The table below lists the elastic constant C11 and transverse speed of sound of 14 crystals of two elements, all calculated with PET-OMat-S in UPET.

| crystal | C11 (GPa) | transverse speed of sound (km/s) |
|---|---|---|
| HfB (rock salt) | 353.63 | 2.830 |
| Cr2Te3 (R-3) | 70.78 | 2.034 |
| FeW3 (R-3m) | 428.16 | 2.627 |
| MgSe (zinc blende) | 57.52 | 2.210 |
| Fe3Ge2 (P-6m2) | 225.48 | 2.864 |
| LaMg (CsCl type) | 38.18 | 1.850 |
| Mn5Sn3 (P6_3/mcm) | 107.90 | 1.978 |
| Si3Bi4 (P-43m) | 49.80 | 1.550 |
| Mn3Al (Fm-3m) | 198.11 | 3.535 |
| CoGe2 (I4/mcm) | 255.05 | 2.889 |
| Mn2Ir7 (P-31m) | 483.13 | 2.981 |
| TiAs (NiAs type) | 157.43 | 3.057 |
| HfSe2 (I-42d) | 13.62 | 0.998 |
| Sc4Te (P-42_1c) | 98.99 | 2.753 |

As a rule, though not without exceptions, a crystal with a higher transverse speed of sound in this table also has a higher elastic constant C11. Not every crystal fits, though. TiAs has a transverse speed of sound of 3.057 km/s against 2.627 km/s for FeW3, but its elastic constant C11, at 157.43 GPa, is lower than the 428.16 GPa of FeW3. We also see an exception in Mn3Al compared with HfB. At 3.535 km/s, Mn3Al has a higher transverse speed of sound than HfB (2.830 km/s), but a lower elastic constant C11 (198.11 GPa against 353.63 GPa).